The effective hole mass and band gap of crystals that contain bismuth from calculation

Calculations with r2SCAN+D4 in VASP gave the effective hole mass and band gap for 17 crystals that contain bismuth, which are tabulated below. Structural relaxation had been performed beforehand with r2SCAN+D3(BJ).

| crystal | hole mass (mₑ) | band gap (eV) |
|---|---|---|
| BiSb3Te5Se (Cm) | 0.109 | 0.32 |
| BiSbTe3 (P2/m) | 0.131 | 0.47 |
| Bi4Te3S3 (R3m) | 1.619 | 0.55 |
| Bi3SbTe4S2 (Cm) | 0.192 | 0.55 |
| Bi3SbTe6 (Cm) | 0.157 | 0.58 |
| Bi4Te3O3 (R3m) | 0.253 | 0.64 |
| Bi5SbTe9 (Cm) | 0.187 | 0.66 |
| Bi5SbTe2S7 (Cm) | 0.486 | 0.67 |
| Bi5SbTe8S (Cm) | 0.396 | 0.77 |
| BiSbTeSe2 (R3m) | 0.306 | 0.77 |
| AgBiPCl (R3m) | 0.518 | 0.79 |
| Bi5SbS9 (Cm) | 0.831 | 0.92 |
| BiTeBr (Pnma) | 1.588 | 1.48 |
| BiSeBr (Pnma) | 0.882 | 1.90 |
| BiSBr (Pnma) | 0.936 | 2.30 |
| BiBrO (Pnma) | 1.056 | 3.11 |
| Bi2SeO5 (Aem2) | 1.859 | 3.29 |

Crystals with a larger band gap mostly showed a larger effective hole mass as well. The tendency did not hold for Bi5SbTe8S compared with Bi4Te3S3: with a larger band gap (0.77 eV against 0.55 eV), Bi5SbTe8S had a smaller effective hole mass, 0.396 mₑ against 1.619 mₑ. In the series BiSBr 0.936 mₑ, BiSeBr 0.882 mₑ, BiTeBr 1.588 mₑ, where only one element changed down its group, the effective hole mass rose at some steps and fell at others.